All 10 point defects in crystals that contain titanium in the table were run through the unnamed code with PBEsol to obtain their distance to the site's neighbours, change in volume per atom and density of states near the Fermi level.

\begin{tabular}{lrrrrr}
\hline
crystal & crystal structure & defect & mean distance to neighbours (Å) & change in volume (\%) & DOS within 0.4 eV of the Fermi level (states/eV per atom) \\
\hline
Sr2Ti2Sb2OF2 & I4/mmm & S-doped, cell of 36 atoms & 2.605 & -1.65 & 0.352 \\
Zr2HfTiSi4 & Pm & Mo-doped, cell of 32 atoms & 2.670 & -0.49 & 0.367 \\
Hf2Ti5N7 & C2/m & 7.14\% C & 2.128 & 0.44 & 0.370 \\
HfTi3Si4 & Pm & W-doped, cell of 32 atoms & 2.619 & -1.49 & 0.407 \\
TiNbS4 & Cmmm & P-doped, cell of 24 atoms & 2.430 & 0.27 & 0.413 \\
Ti3Al5Co4 & Pm & Mg-doped, cell of 24 atoms & 2.711 & 0.71 & 0.717 \\
Ti4As3 & I-43d & V-doped, cell of 28 atoms & 2.672 & -0.61 & 0.799 \\
Ti10Ga6C & P-31m & 10\% Ta & 2.678 & 0.61 & 0.850 \\
Ti3Mn8Al & P3m1 & V-doped, cell of 36 atoms & 2.744 & -0.55 & 1.148 \\
Ti & hcp & 2.08\% Sr & 3.014 & 1.75 & 1.287 \\
\hline
\end{tabular}

Crystals with a higher density of states near the Fermi level tend to have a larger distance to the site's neighbours as well, though not in every case. Compared with Mo-doped Zr2HfTiSi4, P-doped TiNbS4 has a higher density of states near the Fermi level, 0.413 states/eV per atom against 0.367 states/eV per atom, and nevertheless a smaller distance to the site's neighbours, 2.430 Å against 2.670 Å. One more exception: Hf2Ti5N7 with 7.14% C has a higher density of states near the Fermi level than S-doped Sr2Ti2Sb2OF2 (0.370 states/eV per atom against 0.352 states/eV per atom), and yet its distance to the site's neighbours of 2.128 Å is smaller than S-doped Sr2Ti2Sb2OF2's 2.605 Å. Mo-doped Zr2HfTiSi4 and Hf2Ti5N7 with 7.14% C have nearly the same density of states near the Fermi level (0.367 states/eV per atom and 0.370 states/eV per atom), but their distance to the site's neighbours differs clearly: 2.670 Å against 2.128 Å. Ti with 2.08% Sr has the largest distance to the site's neighbours of the set, 3.014 Å, while the smallest distance to the site's neighbours is that of Hf2Ti5N7 with 7.14% C, 2.128 Å. The 3 crystals that contain hafnium have a mean distance to the site's neighbours of 2.472 Å, against 2.693 Å for the rest.